# Substitution energy and distance to the site's neighbours across point defects in crystals that contain selenium

The table lists the substitution energy and distance to the site's neighbours of 15 point defects in crystals that contain selenium, calculated with PET-OMat-S+D3(BJ) in UPET 0.3.1.

| crystal | crystal structure | defect | substitution energy (eV) | mean distance to neighbours (Å) |
|---|---|---|---|---|
| La2SeO2 | P-3m1 | Sb-doped, cell of 30 atoms | 3.46 | 3.1984 |
| MoSeS | P-3m1 | Sb-doped, cell of 36 atoms | 1.93 | 2.7455 |
| HfSn4Se3S7 | Cm | As-doped, cell of 30 atoms | 1.45 | 2.7117 |
| In4Te2SeS | P3m1 | P-doped, cell of 32 atoms | 1.43 | 2.5743 |
| W2SeS3 | P3m1 | Te-doped, cell of 24 atoms | 1.41 | 2.7056 |
| Ga3InTe2Se2 | P3m1 | Ge-doped, cell of 32 atoms | 1.15 | 2.5512 |
| InAgSe2 | I-42d | Pb-doped, cell of 32 atoms | 1.08 | 2.8196 |
| ZrSe2 | CdI2 type | Ti-doped, cell of 27 atoms | 0.90 | 2.5866 |
| Al2Se3 | Cc | Te-doped, cell of 30 atoms | 0.88 | 2.5220 |
| Li2AlInSe4 | I-4 | Ga-doped, cell of 32 atoms | 0.70 | 2.4245 |
| Sn3Se4S2 | P3m1 | Sb-doped, cell of 36 atoms | 0.68 | 2.7460 |
| Ga2TeSe | P6_3mc | Zn-doped, cell of 32 atoms | 0.54 | 2.5662 |
| ZrHf2SeS5 | P3m1 | I-doped, cell of 36 atoms | 0.06 | 2.9171 |
| Se | P3_121 | Cl-doped, −2.25% biaxial strain in the (0001) plane, cell of 27 atoms | -0.17 | 2.6546 |
| WTeSe | P6_3mc | Mo-doped, −1.5% biaxial strain in the (0001) plane, cell of 24 atoms | -0.51 | 2.6206 |

The largest distance to the site's neighbours belongs to Sb-doped La2SeO2, the smallest to Ga-doped Li2AlInSe4. Across these entries, substitution energy and distance to the site's neighbours vary without a clear connection.

All defects are neutral. Their energies refer to exchange of atoms with the pure elements.